## Crystals that contain scandium and their Young's modulus, Poisson's ratio and heat capacity at 300 K

For 16 crystals that contain scandium, the Young's modulus, Poisson's ratio and heat capacity at 300 K were obtained from PET-OMAD-S calculations carried out with UPET, and the results are collected in the following table.

```json
[
  {"crystal": "YScP2O8", "structure": "I-4m2", "Young's modulus (GPa)": 182.65, "Poisson's ratio": 0.2925, "isobaric heat capacity at 300 K (J/(K·mol of atoms))": 16.8},
  {"crystal": "ScAlN2", "structure": "C2/m", "Young's modulus (GPa)": 213.26, "Poisson's ratio": 0.3023, "isobaric heat capacity at 300 K (J/(K·mol of atoms))": 17.6},
  {"crystal": "Sc3InC", "structure": "Pm-3m", "Young's modulus (GPa)": 189.89, "Poisson's ratio": 0.1816, "isobaric heat capacity at 300 K (J/(K·mol of atoms))": 22.0},
  {"crystal": "ScP", "structure": "rock salt", "Young's modulus (GPa)": 150.05, "Poisson's ratio": 0.2473, "isobaric heat capacity at 300 K (J/(K·mol of atoms))": 22.4},
  {"crystal": "ScAl2Ni3", "structure": "P-3m1", "Young's modulus (GPa)": 143.66, "Poisson's ratio": 0.3287, "isobaric heat capacity at 300 K (J/(K·mol of atoms))": 23.3},
  {"crystal": "ScZrRu2", "structure": "P4/mmm", "Young's modulus (GPa)": 186.68, "Poisson's ratio": 0.3090, "isobaric heat capacity at 300 K (J/(K·mol of atoms))": 23.6},
  {"crystal": "ScTi", "structure": "Pmma", "Young's modulus (GPa)": 68.88, "Poisson's ratio": 0.3295, "isobaric heat capacity at 300 K (J/(K·mol of atoms))": 23.6},
  {"crystal": "ScZr3Ru4", "structure": "Im-3m", "Young's modulus (GPa)": 207.99, "Poisson's ratio": 0.3010, "isobaric heat capacity at 300 K (J/(K·mol of atoms))": 23.6},
  {"crystal": "ScAl2In", "structure": "P4/mmm", "Young's modulus (GPa)": 117.60, "Poisson's ratio": 0.2455, "isobaric heat capacity at 300 K (J/(K·mol of atoms))": 23.8},
  {"crystal": "ScPtSb", "structure": "half-Heusler", "Young's modulus (GPa)": 137.48, "Poisson's ratio": 0.2921, "isobaric heat capacity at 300 K (J/(K·mol of atoms))": 23.9},
  {"crystal": "ScNi", "structure": "CsCl type", "Young's modulus (GPa)": 122.84, "Poisson's ratio": 0.3151, "isobaric heat capacity at 300 K (J/(K·mol of atoms))": 24.1},
  {"crystal": "Sc4BiSb3", "structure": "Pm-3m", "Young's modulus (GPa)": 91.64, "Poisson's ratio": 0.2709, "isobaric heat capacity at 300 K (J/(K·mol of atoms))": 24.2},
  {"crystal": "Sc3Au2Rh", "structure": "P-3m1", "Young's modulus (GPa)": 112.70, "Poisson's ratio": 0.3407, "isobaric heat capacity at 300 K (J/(K·mol of atoms))": 24.3},
  {"crystal": "ScGaCu2", "structure": "Heusler", "Young's modulus (GPa)": 95.43, "Poisson's ratio": 0.3535, "isobaric heat capacity at 300 K (J/(K·mol of atoms))": 24.5},
  {"crystal": "ScGa3", "structure": "Cu3Au type", "Young's modulus (GPa)": 100.23, "Poisson's ratio": 0.2853, "isobaric heat capacity at 300 K (J/(K·mol of atoms))": 24.6},
  {"crystal": "YSc3Ag4", "structure": "Im-3m", "Young's modulus (GPa)": 79.43, "Poisson's ratio": 0.3346, "isobaric heat capacity at 300 K (J/(K·mol of atoms))": 24.8}
]
```

A higher heat capacity at 300 K is usually accompanied by a lower Young's modulus in this table. Not every crystal fits. Sc3Au2Rh has a higher heat capacity at 300 K than ScTi (24.3 J/(K·mol of atoms) against 23.6 J/(K·mol of atoms)), but a higher Young's modulus (112.70 GPa against 68.88 GPa). At the upper end of the range of Young's moduli stands ScAlN2 with 213.26 GPa, and at the lower end ScTi with 68.88 GPa.